**Crystals of space group C2/m: band gap, density, formation energy and volume per atom**

For 15 crystals of space group C2/m, the band gap, density, formation energy and volume per atom were computed at the r2SCAN level in the unnamed plane-wave code and are listed here.

| crystal | band gap (eV) | density (g/cm³) | formation energy (eV/atom) | volume per atom (Å³) |
|---|---|---|---|---|
| GaInTe3 | 0.0 | 5.903 | -0.252 | 31.9 |
| Ba2PbBiS6 | 0.0 | 5.247 | -1.050 | 28.0 |
| In3Sn | 0.0 | 7.211 | 0.055 | 26.7 |
| GeSn5Se6 | 0.0 | 5.963 | -0.356 | 26.5 |
| Rb2CuAuO2 | 1.3 | 5.031 | -0.982 | 25.5 |
| Sc8P3I3 | 0.0 | 4.160 | -0.960 | 23.8 |
| Zn2Cd2SiGeS8 | 0.4 | 4.253 | -0.584 | 19.9 |
| ZrIn2F6 | 2.9 | 4.144 | -3.044 | 19.4 |
| TiWGe | 0.0 | 10.386 | -0.190 | 16.2 |
| VW2Ge6 | 0.0 | 10.607 | 0.044 | 14.9 |
| Sc2Sn2O7 | 3.5 | 4.611 | -2.607 | 14.4 |
| Ti3TaMn4 | 0.0 | 8.502 | -0.090 | 13.3 |
| Co2Ni4Pt3 | 0.0 | 14.003 | -0.112 | 12.4 |
| ScCN | 1.0 | 3.368 | -0.724 | 11.7 |
| ScGa2Cu3O6 | 1.8 | 5.676 | -1.847 | 11.5 |

On the whole, the formation energy tended to be higher where the density was higher. An exception to this was found in Sc2Sn2O7 compared with ScCN: 4.611 g/cm³ against 3.368 g/cm³ for the density, which is higher for Sc2Sn2O7, but -2.607 eV/atom against -0.724 eV/atom for the formation energy, which is lower for Sc2Sn2O7. Taking only the 4 crystals that contain scandium gave a mean density of 4.454 g/cm³. The other crystals averaged 7.386 g/cm³.